Computed Debye temperature and elastic constant C13 for a set of crystals of space group R3m

We collect here the Debye temperature and elastic constant C13 of 12 crystals of space group R3m. Each value was computed with MACE-MPA-0 using MACE. Not every crystal considered here is known to be producible. Calculations of this type cannot decide that question, and some of the crystals exist only in theory.

| crystal | elastic Debye temperature (K) | C13 (GPa) |
|---|---|---|
| Ti3Nb2C2N3 | 758.8 | 208.49 |
| MgAlInO4 | 553.0 | 104.07 |
| Zr2HfNbN4 | 525.6 | 211.36 |
| ZrHfCO | 464.8 | 129.60 |
| Al4Ga3As3P4 | 398.0 | 48.46 |
| HfCoSi2Ge2 | 357.4 | 89.40 |
| Zn4CdO5 | 345.0 | 80.58 |
| Al3In2As3P2 | 313.0 | 41.86 |
| Ga4InAs5 | 261.0 | 31.10 |
| InBSbN | 244.2 | 41.95 |
| Ga2In5As7 | 224.6 | 31.24 |
| InBSb2 | 176.3 | 56.77 |

Of the crystals listed, Ti3Nb2C2N3 has the highest Debye temperature, at 758.8 K. The lowest Debye temperature belongs to InBSb2, at 176.3 K. In most cases, a higher elastic constant C13 goes with a higher Debye temperature. The trend does not hold for InBSb2 relative to Al3In2As3P2. The elastic constant C13 is higher for InBSb2 (56.77 GPa) than for Al3In2As3P2 (41.86 GPa). The Debye temperature of InBSb2 (176.3 K) is nonetheless lower than that of Al3In2As3P2 (313.0 K). Another exception involves Zn4CdO5 and Al4Ga3As3P4. Here Zn4CdO5 has a higher elastic constant C13, 80.58 GPa versus 48.46 GPa. Its Debye temperature of 345.0 K is still lower than the 398.0 K of Al4Ga3As3P4. Ti3Nb2C2N3 and Zr2HfNbN4 have nearly the same elastic constant C13, 208.49 GPa and 211.36 GPa. Their Debye temperatures differ clearly, at 758.8 K and 525.6 K.